Calculations with PBE, run in VASP, gave the work function and mean nearest-neighbour distance of 11 films with (101) faces that contain copper, which are listed in the table.

| crystal | crystal structure | film | work function (eV) | mean nearest-neighbour distance (Å) |
|---|---|---|---|---|
| LaCuSbO(101) | P4/nmm | 7.6 Å | 2.5 | 2.3850 |
| Cu4SO3(101) | – | 10 Å, S at the surface | 5.3 | 1.9647 |
| CuO(101) | – | 10 Å, O at the surface | 5.5 | 1.9002 |
| Zr4CuHg(101) | P4/mmm | 9.3 Å | 3.3 | 2.9318 |
| Al10Cu3Ir2(101) | – | 10 Å, Ir at the surface | 4.5 | 2.4873 |
| NiCuRu2(101) | – | 8 Å, Cu at the surface | 5.0 | 2.4774 |
| Al10Cu3Pt2(101) | – | 10 Å, Pt at the surface | 4.6 | 2.5007 |
| Al10Cu3Ru2(101) | – | 10 Å, Ru at the surface | 4.6 | 2.4773 |
| Cu4SeO3(101) | – | 10 Å, Se at the surface | 5.0 | 1.9824 |
| La2InCu2(101) | P4/mbm | 7.1 Å | 2.9 | 2.7696 |
| Al2Cu(101) | I4/mcm | 3.8 Å | 4.4 | 2.4877 |

Across the table, the work function was generally smaller for crystals whose mean nearest-neighbour distance was larger. Against this tendency, Al10Cu3Pt2(101) had a larger mean nearest-neighbour distance than LaCuSbO(101) (2.5007 Å against 2.3850 Å) but a work function that was larger (4.6 eV against 2.5 eV). In this set, the work function was largest for CuO(101), with 5.5 eV, and smallest for LaCuSbO(101), with 2.5 eV.